### Band gaps across crystals of space group P3m1

For 10 crystals of space group P3m1 I calculated the band gaps with HSE06@PBE, using GPAW, and collected the results below. These runs start from structures that PBE had already relaxed. No calculation is behind the mean atomic mass. It is read off the formula.

```
crystal      mean atomic mass (u)  band gap (eV)
MgBe3O4                      14.4            6.4
La5YO9                       61.8            5.8
Mg3Zn3Cd2O8                  38.9            2.2
Mg6Te2SeS3                   48.0            2.1
Zn2BeHgS4                    58.6            2.0
Cd6Se5S                      91.8            1.3
Zn3Te2Se                     88.4            1.3
Ga6As5P                      68.7            1.1
Zn4Hg4SeS7                   85.5            1.0
AgSbSe2                      96.9            0.9
```

The largest band gap belongs to MgBe3O4 (6.4 eV), the smallest to AgSbSe2 (0.9 eV). On the whole, band gap goes down as mean atomic mass goes up: where the mean atomic mass is higher, the band gap tends to be smaller.

La5YO9 and Mg6Te2SeS3 go against this. La5YO9 has the higher mean atomic mass of the two (61.8 u against 48.0 u), yet its band gap is larger: 5.8 eV against 2.1 eV. A further exception: Cd6Se5S has a higher mean atomic mass than Zn4Hg4SeS7 (91.8 u and 85.5 u), and still its band gap of 1.3 eV is larger than the 1.0 eV of Zn4Hg4SeS7.

One caveat: these calculations say nothing about whether every crystal here can be made, and some are known only on paper.